Below are 12 crystals of space group I-4m2. For each, the formation energy, shear modulus, minimum optical phonon frequency and effective electron mass are given. The values come from PBE calculations in VASP 6.6.1.

| crystal | formation energy (eV/atom) | shear modulus (GPa) | min. optical phonon at Γ (cm⁻¹) | electron mass (mₑ) |
|---|---|---|---|---|
| Ga3As2P | -0.36 | 44 | 71.9 | 0.04 |
| Mg2HgTe2Se | -0.74 | 14 | 28.5 | 0.09 |
| MgCd4TeS4 | -0.73 | 16 | 27.9 | 0.12 |
| HfSi2SnO8 | -2.64 | 94 | 141.9 | 0.41 |
| LuYV2O8 | -3.07 | 51 | 100.9 | 1.19 |
| B3PN2 | -0.50 | 249 | 354.3 | 0.43 |
| YTaSi2O8 | -2.96 | 95 | 125.2 | 2.04 |
| Al3SbAs2 | -0.35 | 35 | 71.1 | 0.11 |
| Zn4BeSe5 | -0.70 | 30 | 54.9 | 0.12 |
| Sc2AlN3 | -1.46 | 55 | 175.4 | 0.67 |
| Al3BiSb2 | -0.08 | 27 | 48.7 | 0.04 |
| MgZn2SeS2 | -0.96 | 26 | 65.0 | 0.17 |

The shear modulus ranges from 14 GPa for Mg2HgTe2Se to 249 GPa for B3PN2. In most cases a higher minimum optical phonon frequency goes with a higher shear modulus. This is a tendency, not a law. Compare Sc2AlN3 and YTaSi2O8. The minimum optical phonon frequency of Sc2AlN3 is higher: 175.4 cm⁻¹ against 125.2 cm⁻¹. But its shear modulus is lower: 55 GPa against 95 GPa. The mean shear modulus is 19 GPa for the 3 crystals that contain magnesium, and 76 GPa for the rest.

Some of these crystals exist only as calculations. Whether all of them can be made is not shown here.